### Calculated mean nearest-neighbour distance and surface energy of films with (11-20) faces

Each row of the table below is one of 8 films with (11-20) faces. The columns give the mean nearest-neighbour distance and surface energy, which we calculated with PET-OMAD-S+D3(BJ) in UPET 0.3.1.

| crystal | crystal structure | film | mean nearest-neighbour distance (Å) | surface energy (J/m²) |
|---|---|---|---|---|
| ScGaN2(11-20) | P3m1 | 6.7 Å | 1.9229 | 1.845 |
| AlBN2(11-20) | P3m1 | 7.1 Å | 1.5891 | 1.528 |
| Al5As2P3(11-20) | R3m | 5.9 Å | 2.3519 | 1.220 |
| Ga5As4P(11-20) | R3m | 7.9 Å | 2.3937 | 0.965 |
| Ga2BSbAs2(11-20) | P3m1 | 3.9 Å | 2.2411 | 0.881 |
| MgZnSeS(11-20) | R3m | 8.0 Å | 2.3286 | 0.742 |
| AlGa4Sb5(11-20) | R3m | 4.3 Å | 2.6015 | 0.711 |
| Hg3TeS2(11-20) | P3m1 | 4.3 Å | 2.5049 | 0.333 |

- Of all the crystals, AlGa4Sb5(11-20) had the largest mean nearest-neighbour distance (2.6015 Å), while AlBN2(11-20) had the smallest (1.5891 Å).
- As a rule, a larger mean nearest-neighbour distance went along with a lower surface energy in this table. The rule was a tendency, and it had exceptions.
- Not all crystals followed this. Compared with Ga2BSbAs2(11-20), Al5As2P3(11-20) had a larger mean nearest-neighbour distance, 2.3519 Å against 2.2411 Å, and still a higher surface energy, 1.220 J/m² against 0.881 J/m².